# Formation energy and minimum direct gap of crystals that contain oxygen

This memo reports formation energy and minimum direct gap for 11 crystals that contain oxygen. All values come from PBE+D3(BJ)-ATM calculations in the unnamed code.

```
crystal             formation energy (eV/atom)  minimum direct gap (eV)
LaBiS2O (P4/nmm)                        −1.870                    0.903
ZrTiO4 (P4/mmm)                         −3.076                    1.471
TiO2 (P4_2/mnm)                         −3.053                    1.866
NaLiO2 (P3m1)                           −1.242                    1.930
AlGaIn2O6 (P-6m2)                       −2.030                    2.065
Ba2ZrSnO6 (P4/mmm)                      −2.842                    2.520
ZrHfO4 (P4/mmm)                         −3.437                    3.396
Ba2ZrHfO6 (P4/mmm)                      −3.392                    3.494
GaPO4 (I-4)                             −2.111                    5.016
AlPO4 (I-4)                             −2.621                    5.848
BPO4 (I-4)                              −2.305                    7.610
```

In this set the formation energy does not follow the minimum direct gap in any clear way. The formation energy ranges from −3.437 eV/atom for ZrHfO4 up to −1.242 eV/atom for NaLiO2.